# Calculated band gaps of crystals that contain sulfur

For 7 crystals that contain sulfur we have calculated the band gaps with HSE06@PBE, using GPAW 26.7.0, and the results are collected in the following table. A word on the structures: they were relaxed with LDA before the calculations reported here. One column stands apart: the mean atomic mass is fixed by the formula and is not a result of the calculations.

| crystal | structure | band gap (eV) | mean atomic mass (u) |
|---|---|---|---|
| Zn4TeSe2S | Amm2 | 1.675 | 72.4 |
| SrSnS2 | P2_1/c | 1.679 | 67.6 |
| MgZnSeS | P3m1 | 3.146 | 50.2 |
| Zr2SN2 | P6_3/mmc | 1.636 | 48.5 |
| BeGaAgS3 | P-1 | 3.120 | 47.1 |
| Na3PS4 | P-42_1c | 3.209 | 28.5 |
| Na2SO4 | Fddd | 7.381 | 20.3 |

The largest band gap in the table belongs to Na2SO4 (7.381 eV), the smallest to Zr2SN2 (1.636 eV). On the whole, the mean atomic mass is lower where the band gap is larger. This is a tendency, not a strict law. Compare SrSnS2 with Zr2SN2. The band gap is 1.679 eV for SrSnS2 and 1.636 eV for Zr2SN2, so that of SrSnS2 is larger. Even so, the mean atomic mass of SrSnS2, 67.6 u, is higher than that of Zr2SN2, 48.5 u.